**Crystals of three elements: maximum zone-centre phonon frequency without LO shift and volume per atom**

The table lists the maximum zone-centre phonon frequency without LO shift and volume per atom of 8 crystals of three elements, as calculated with PBEsol in VASP 6.6.1.

| crystal | structure | max. phonon at Γ, no LO shift (cm⁻¹) | volume per atom (Å³) |
|---|---|---|---|
| K2WCl6 | Fm-3m | 356.9 | 25.2 |
| LiAlH4 | I4_1/a | 1712.4 | 8.4 |
| W3MoO12 | Pmmm | 1015.7 | 13.8 |
| AlSb2As3 | P3m1 | 377.7 | 28.9 |
| MgCd2S3 | I-4m2 | 346.8 | 24.0 |
| CdAuSn | P6_3/mmc | 148.8 | 21.4 |
| YGaN2 | I4_1/amd | 632.0 | 12.3 |
| ScIn5N6 | P-4m2 | 607.7 | 15.3 |

As a rule, crystals whose maximum zone-centre phonon frequency without LO shift is higher have a smaller volume per atom. An exception is formed by AlSb2As3 and CdAuSn: AlSb2As3 has the higher maximum zone-centre phonon frequency without LO shift (377.7 cm⁻¹ against 148.8 cm⁻¹), yet its volume per atom is larger (28.9 Å³ against 21.4 Å³). Values of volume per atom extend from 8.4 Å³, calculated for LiAlH4, up to 28.9 Å³, calculated for AlSb2As3.